Volume per atom and density of selected crystals of space group P2_1/m that contain oxygen

For 7 crystals of space group P2_1/m that contain oxygen, the volume per atom and density given below were computed with the unnamed code at the PBE level. The mean atomic mass listed in the table is derived from the composition rather than from the calculations.

| crystal | mean atomic mass (u) | volume per atom (Å³) | density (g/cm³) |
|---|---|---|---|
| SnPbO2 | 89.48 | 20.3 | 7.307 |
| HfO2 | 70.16 | 11.9 | 9.789 |
| GeSn2O3 | 59.67 | 18.4 | 5.394 |
| HfO3 | 56.62 | 13.0 | 7.236 |
| SnO3 | 41.68 | 13.1 | 5.291 |
| PbHNO4 | 40.89 | 15.1 | 4.505 |
| ZrO3 | 34.81 | 13.1 | 4.402 |

Within this table, no clear relation between the volume per atom and the density is apparent. For a crystal, the density follows from dividing the mean atomic mass by the volume per atom. A factor of 1.6605 converts the result from u per Å³ to g/cm³. With volume per atom values of 13.0 Å³ and 13.1 Å³, HfO3 and ZrO3 are nearly matched, yet their density is 7.236 g/cm³ and 4.402 g/cm³, respectively. The mean volume per atom is 17.3 Å³ for the 3 crystals that contain tin and 13.3 Å³ for all others. Of all entries, SnPbO2 shows the largest volume per atom, 20.3 Å³, whereas the volume per atom of HfO2, 11.9 Å³, is the smallest.